For 10 crystals of three elements, the density and volume per atom were calculated with VASP at the r2SCAN level and are given in the table. Unlike the other columns, the mean atomic mass is not calculated but taken from the formula.

```
crystal,structure,density (g/cm³),volume per atom (Å³),mean atomic mass (u)
Si2GeO6,Cm,4.78,8.68,25.0
ZrNbO4,P-4m2,6.29,10.93,41.4
SrMoO3,I4/mcm,6.11,12.58,46.3
HfMoC2,P-4m2,8.78,14.11,74.6
YRu3Si2,P6/mmm,7.77,15.97,74.7
ZrHfRe4,P6_3mc,16.33,17.19,169.1
BaRh2Sb2,I4/mmm,7.79,25.02,117.3
MgCdTe2,P-6m2,5.93,27.43,98.0
GaInTe2,P4/mmm,6.53,27.95,109.9
In3SbAs2,Cm,5.55,30.71,102.7
```

Crystals with a larger volume per atom mostly also have a higher mean atomic mass. One exception is In3SbAs2. Its volume per atom is larger than that of ZrHfRe4 (30.71 Å³ against 17.19 Å³), but its mean atomic mass, 102.7 u, is lower than that of ZrHfRe4, 169.1 u. Averaged over the 3 crystals that contain oxygen, the volume per atom is 10.73 Å³, compared with 22.63 Å³ for the remaining crystals. With 30.71 Å³, In3SbAs2 has the largest volume per atom in the table, while Si2GeO6 has the smallest, 8.68 Å³.